# Computed maximum zone-centre phonon frequency without LO shift, shear modulus and formation energy for a set of crystals that contain germanium

Calculated values of maximum zone-centre phonon frequency without LO shift, shear modulus and formation energy are reported here for 12 crystals that contain germanium. They were obtained with CP2K at the optB88-vdW level.

```
crystal,"max. phonon at Γ, no LO shift (cm⁻¹)",shear modulus (GPa),formation energy (eV/atom)
Y2Ge2Te5 (P-3m1),187.2,19,-0.8367
Ge3I4Br2 (P-3m1),188.2,9,-0.7817
ZrGeN2 (R-3m),543.9,96,-0.7678
TiPdGe (half-Heusler),235.2,47,-0.5875
GeS (Pnma),311.4,21,-0.4880
HfSiGe (Fdd2),317.2,84,-0.3546
Si11Ge (Pmm2),502.0,64,0.0112
SiGe (P3m1),466.2,56,0.0390
SiGe (zinc blende),396.0,56,0.0478
Si2Ge3Sn (Imm2),379.8,45,0.0619
Si7Ge4Sn3 (Cm),452.9,46,0.1038
GeSnN2 (R-3m),423.1,71,0.5139
```

ZrGeN2 shows the highest shear modulus of all entries, 96 GPa. At the other end of the range lies Ge3I4Br2, with 9 GPa. Crystals with a higher shear modulus generally also have a higher maximum zone-centre phonon frequency without LO shift, although the trend is not without exceptions. The trend does not hold for HfSiGe and Si7Ge4Sn3. The shear modulus is higher for HfSiGe (84 GPa) than for Si7Ge4Sn3 (46 GPa), but the maximum zone-centre phonon frequency without LO shift of HfSiGe, 317.2 cm⁻¹, is lower than the 452.9 cm⁻¹ of Si7Ge4Sn3. TiPdGe and Si2Ge3Sn also run counter to the trend: although the shear modulus of TiPdGe is higher (47 GPa compared with 45 GPa), its maximum zone-centre phonon frequency without LO shift, at 235.2 cm⁻¹, is lower than that of Si2Ge3Sn, at 379.8 cm⁻¹.